### Fermi velocity and maximum atomic spin moment for crystals of two elements

The following 6 crystals of two elements are listed with their Fermi velocity and maximum atomic spin moment, as calculated in SIESTA 5.4.2 with LDA. The calculations use structures relaxed earlier with rev-vdW-DF2.

```
crystal             mean Fermi velocity (×10⁵ m/s)  max. spin moment of an atom (μB)
FeI2 (CdI2 type)                              0.82                               3.4
FeSe (rock salt)                              2.38                               2.8
MnS2 (R-3m)                                   2.53                               2.6
CrS2 (CdI2 type)                              2.65                               2.2
FeSe (wurtzite)                               2.59                               1.3
FeSe (zinc blende)                            3.48                               0.3
```

FeI2 has the largest maximum atomic spin moment in the table (3.4 μB), FeSe (zinc blende) the smallest (0.3 μB). Crystals with a larger maximum atomic spin moment mostly have a lower Fermi velocity. CrS2 and FeSe (wurtzite) depart from this. The maximum atomic spin moment of CrS2 is larger (2.2 μB against 1.3 μB), but its Fermi velocity is higher (2.65 ×10⁵ m/s against 2.59 ×10⁵ m/s).